We calculated the band gap, density and volume per atom for 12 crystals that contain strontium with PBE+D4 in CP2K 2026.2, and the results are listed below. The mean atomic mass is worked out from the formula, not from the calculations.

```
crystal	structure	mean atomic mass (u)	band gap (eV)	density (g/cm³)	volume per atom (Å³)
BaSr	CsCl type	112	0.0	3.120	59.9
Sr2BrN	R-3m	67	1.9	4.563	24.5
BaSr2Cl6	P-6	58	4.7	3.602	26.9
K5BaSrSb3	I-4m2	79	0.5	3.003	43.4
SrH2	fluorite	30	0.8	3.047	16.3
SrCu2O2	I4_1/amd	49	1.7	5.495	14.9
Sr2CuBr2O2	I4/mmm	62	0.0	5.180	19.7
Sr2Hg2TeC	P-6	119	0.0	7.430	26.7
SrZnAsF	P4/nmm	62	0.7	5.329	19.2
Sr2AlSbO6	Fm-3m	42	1.4	5.723	12.2
SrZnSbF	P4/nmm	73	0.0	5.581	21.9
Rb2SrZnF6	P4/mmm	44	4.5	3.922	18.5
```

There is a tendency here: a larger volume per atom usually goes along with a higher mean atomic mass. The trend is not followed by BaSr2Cl6 and SrZnSbF. The volume per atom of BaSr2Cl6 is larger (26.9 Å³, against 21.9 Å³ for SrZnSbF), while the mean atomic mass of BaSr2Cl6, at 58 u, is lower than the 73 u of SrZnSbF. Of all the crystals in the table, BaSr has the largest volume per atom, 59.9 Å³, and Sr2AlSbO6 has the smallest, 12.2 Å³.